The formation energy, bulk modulus and shear modulus shown below were computed for 13 crystals of space group Fmm2 using PBE in the unnamed plane-wave code.

\begin{tabular}{lrrr}
\hline
crystal & formation energy (eV/atom) & bulk modulus (GPa) & shear modulus (GPa) \\
\hline
Na3SbSe2S2 & -0.7526 & 17.20 & 8.0 \\
GaIn3Sb2As2 & -0.1716 & 43.85 & 23.8 \\
Al2Ga2As3P & -0.4429 & 67.83 & 42.3 \\
Al2Ga2Sb3As & -0.2151 & 50.66 & 31.3 \\
Si4GeSn3 & 0.1327 & 58.47 & 38.3 \\
Li3PSe2S2 & -0.8338 & 18.01 & 7.5 \\
Al2Ga2SbAs3 & -0.3372 & 58.93 & 36.7 \\
K3PSe2S2 & -0.9342 & 15.56 & 7.3 \\
Zn3CdTe2Se2 & -0.5504 & 46.31 & 21.1 \\
Ga3InSb2As2 & -0.2024 & 48.54 & 29.5 \\
Na3PSe2S2 & -0.8288 & 20.86 & 10.7 \\
Si4Ge3Sn & 0.0612 & 68.48 & 48.9 \\
Mg6BiSbAs2 & -0.4114 & 38.10 & 18.7 \\
\hline
\end{tabular}

On the whole, the formation energy is higher where the shear modulus is higher, although the trend is not strict. Among the departures from this tendency is Al2Ga2As3P. Its shear modulus of 42.3 GPa exceeds the 23.8 GPa of GaIn3Sb2As2, whereas its formation energy (-0.4429 eV/atom) is lower than the -0.1716 eV/atom found for GaIn3Sb2As2. Among these crystals, Si4GeSn3 has the highest formation energy, at 0.1327 eV/atom, while K3PSe2S2 has the lowest, at -0.9342 eV/atom. When one element is replaced by the next down its group of the periodic table, the formation energy does not change in one direction throughout: Li3PSe2S2 -0.8338 eV/atom, Na3PSe2S2 -0.8288 eV/atom, K3PSe2S2 -0.9342 eV/atom. The mean formation energy is -0.8374 eV/atom among the 4 crystals that contain sulfur and -0.2375 eV/atom among the remaining ones.

The calculations leave open whether all of these crystals can be made. Several exist, so far, only on paper.